Table of gap between filled and empty levels and maximum atomic spin moment for point defects in crystals that contain aluminium

Listed here are gap between filled and empty levels and maximum atomic spin moment for 13 point defects in crystals that contain aluminium. They were obtained from calculations with CP2K 2026.2 at the PBE+D3 level. Structures were taken from a prior relaxation with PBEsol.

```
crystal      crystal structure                                                                  defect  gap between filled and empty levels (eV)  max. spin moment of an atom (μB)
KAlF4                   P4/mbm                                        F interstitial, cell of 25 atoms                                     1.623                              0.60
AlN                   wurtzite  Al vacancy, +2.4% biaxial strain in the (0001) plane, cell of 47 atoms                                     0.672                              0.70
ZnAl2O4                 spinel                                        H interstitial, cell of 29 atoms                                     0.620                              0.67
Al6Te2Se3S                   –                                       Sb-doped, sheet, cell of 36 atoms                                     0.397                              0.60
Al2GaInO6                   Cm                                               P-doped, cell of 30 atoms                                     0.249                              0.65
La3Al3N2O6                  Cm                              Al vacancy (3-fold site), cell of 27 atoms                                     0.234                              0.35
AlGa3SbAs2P                 Cm                                        P interstitial, cell of 33 atoms                                     0.156                              0.51
AlGaIn2O6                   R3                                              Cd-doped, cell of 40 atoms                                     0.000                              0.12
AlInO3                     R3c                                              Zn-doped, cell of 40 atoms                                     0.000                              0.10
Al5As3P2                  Imm2                              As vacancy (site 2 of 2), cell of 29 atoms                                     0.000                              0.20
Al5GaP6                   P3m1                              Al vacancy (site 3 of 5), cell of 35 atoms                                     0.000                              0.55
MgAlInO4                   R3m                                     Mg-on-Al antisite, cell of 28 atoms                                     0.000                              0.15
AlBN2                   Pmc2_1                                                                12.5% Hg                                     0.000                              0.32
```

The gap between filled and empty levels and the maximum atomic spin moment broadly rise together: a larger gap between filled and empty levels usually comes with a larger maximum atomic spin moment. The tendency does not hold for the F interstitial in KAlF4 compared with the H interstitial in ZnAl2O4. With a larger gap between filled and empty levels (1.623 eV, against 0.620 eV for the H interstitial in ZnAl2O4), the F interstitial in KAlF4 has a smaller maximum atomic spin moment, 0.60 μB against 0.67 μB. Splitting the table by whether the crystals contain indium gives mean maximum atomic spin moments of 0.26 μB for those 4 crystals and 0.50 μB for the others.